Results for films with (11-20) faces that contain antimony: band gap, mean nearest-neighbour distance, ionisation energy and electron affinity

For 10 films with (11-20) faces that contain antimony, the band gap, mean nearest-neighbour distance, ionisation energy and electron affinity were computed at the r2SCAN level in the unnamed code and are listed here.

```
crystal            crystal structure    film  band gap (eV)  mean nearest-neighbour distance (Å)  ionisation energy (eV)  electron affinity (eV)
LiSbO3(11-20)                    R-3   7.8 Å           2.72                               1.9474                    7.61                     4.9
CaSb2O6(11-20)                 P-31m  10.6 Å           2.51                               1.9918                    7.49                     5.0
GaInSbAs(11-20)                  R3m   4.3 Å           1.63                               2.5215                    5.27                     3.6
In4CdSb4S(11-20)                 R3m   4.5 Å           1.48                               2.6864                    5.11                     3.6
In5Sb2P3(11-20)                  R3m   8.7 Å           1.30                               2.6192                    5.12                     3.8
Ga2SbAs(11-20)                  P3m1  10.6 Å           1.10                               2.4859                    5.01                     3.9
Al3InSb3As(11-20)                R3m  13.0 Å           0.56                               2.5846                    4.83                     4.3
AlGaIn3Sb5(11-20)                R3m   6.8 Å           0.41                               2.7428                    4.89                     4.5
GaInSb2(11-20)                   R3m   6.8 Å           0.31                               2.6977                    4.82                     4.5
Al4GaSb5(11-20)                  R3m   6.5 Å           0.29                               2.6581                    5.09                     4.8
```

As a tendency, a larger mean nearest-neighbour distance went with a smaller band gap in this table. In4CdSb4S(11-20) and Al3InSb3As(11-20) went against the tendency. The mean nearest-neighbour distance was larger for In4CdSb4S(11-20) (2.6864 Å) than for Al3InSb3As(11-20) (2.5846 Å), while the band gap of In4CdSb4S(11-20) (1.48 eV) was larger than that of Al3InSb3As(11-20) (0.56 eV).